This table holds calculated volume per atom and density for 17 crystals that contain ruthenium. The method was RPBE, and the program was VASP 6.6.1.

```json
[
  {"crystal": "RuWSi (half-Heusler)", "volume per atom (Å³)": 16.67, "density (g/cm³)": 10.4},
  {"crystal": "TiPdRuSi6 (P3m1)", "volume per atom (Å³)": 16.17, "density (g/cm³)": 4.8},
  {"crystal": "NiPdRuSi6 (P3m1)", "volume per atom (Å³)": 15.16, "density (g/cm³)": 5.3},
  {"crystal": "Ni2RuSi6 (I4/mmm)", "volume per atom (Å³)": 14.16, "density (g/cm³)": 5.0},
  {"crystal": "Ir2RuSi6 (I4/mmm)", "volume per atom (Å³)": 15.67, "density (g/cm³)": 7.7},
  {"crystal": "Co2RuSi6 (I4/mmm)", "volume per atom (Å³)": 13.73, "density (g/cm³)": 5.2},
  {"crystal": "HfRuSn2O6 (P4/mmm)", "volume per atom (Å³)": 13.59, "density (g/cm³)": 7.5},
  {"crystal": "RuSi (CsCl type)", "volume per atom (Å³)": 12.82, "density (g/cm³)": 8.4},
  {"crystal": "RuGe (CsCl type)", "volume per atom (Å³)": 14.26, "density (g/cm³)": 10.1},
  {"crystal": "RuP2 (Pnnm)", "volume per atom (Å³)": 14.88, "density (g/cm³)": 6.1},
  {"crystal": "RuSn2 (rutile)", "volume per atom (Å³)": 24.89, "density (g/cm³)": 7.5},
  {"crystal": "TaAgRu2 (Heusler)", "volume per atom (Å³)": 15.93, "density (g/cm³)": 12.8},
  {"crystal": "RuSi (P2_13)", "volume per atom (Å³)": 13.44, "density (g/cm³)": 8.0},
  {"crystal": "Nb4Ru2CN (P-3m1)", "volume per atom (Å³)": 14.22, "density (g/cm³)": 8.8},
  {"crystal": "RuSb2 (Pnnm)", "volume per atom (Å³)": 22.19, "density (g/cm³)": 8.6},
  {"crystal": "FeNi4Ru3 (R-3m)", "volume per atom (Å³)": 12.51, "density (g/cm³)": 9.9},
  {"crystal": "PdIrRuSi6 (P3m1)", "volume per atom (Å³)": 15.89, "density (g/cm³)": 6.6}
]
```

The table shows no clear tendency connecting density with volume per atom. Density is the mean atomic mass divided by the volume per atom. With mass in u and volume in Å³, multiplying by 1.6605 gives g/cm³. Of all entries, RuSn2 has the largest volume per atom (24.89 Å³) and FeNi4Ru3 the smallest (12.51 Å³).

With RPBE, volumes usually come out slightly too large and densities slightly too low.